This table lists 19 crystals that contain chromium together with their density and degree of spin polarisation near the Fermi level, each computed with PBEsol as implemented in VASP 6.6.1.

```
crystal      structure  density (g/cm³)  degree of spin polarisation (%)
ScCrGa2         P4/mmm            6.264                               18
CrPbTeS            R3m            7.670                               37
Cr3WSb4           P2/m            8.722                               34
MgCrSi              C2            3.738                               22
CrGeTe2           Pnnm            6.502                               94
CrMoC2          P4/mmm            7.561                               28
MnCr2Ni2Pt3       Cmmm           13.767                               29
CrMoBiSb3           Pm            8.656                               22
Cr2SeO            R-3m            6.141                               56
CaCrMoO6          P312            4.311                              100
Ti2CrCN2         P-3m1            5.647                               19
Cr2Pt2SnSb         R3m           10.655                               57
Ti4CrN5           I4/m            5.709                                6
TaCrO4            Cmmm            7.667                               97
Ca2TiCrO6       P4/mmm            4.219                              100
CrFeBi2          P-3m1           10.754                               46
MnCrO4            Cmmm            5.163                               68
CrFeSiGe          P2_1            7.255                               13
NbCr2AlSe6          R3            5.912                               52
```

Comparing Cr2SeO with Cr2Pt2SnSb, the degree of spin polarisation near the Fermi level is almost unchanged (56 % and 57 %), yet the density separates them clearly, with 6.141 g/cm³ and 10.655 g/cm³. The degree of spin polarisation near the Fermi level and the density do not appear to be related in any systematic way here. Averaged over the 5 crystals that contain oxygen, the degree of spin polarisation near the Fermi level is 84 %. For the other crystals the mean is 34 %.

Calculations of this sort leave open whether every crystal here can be made, and some remain purely theoretical.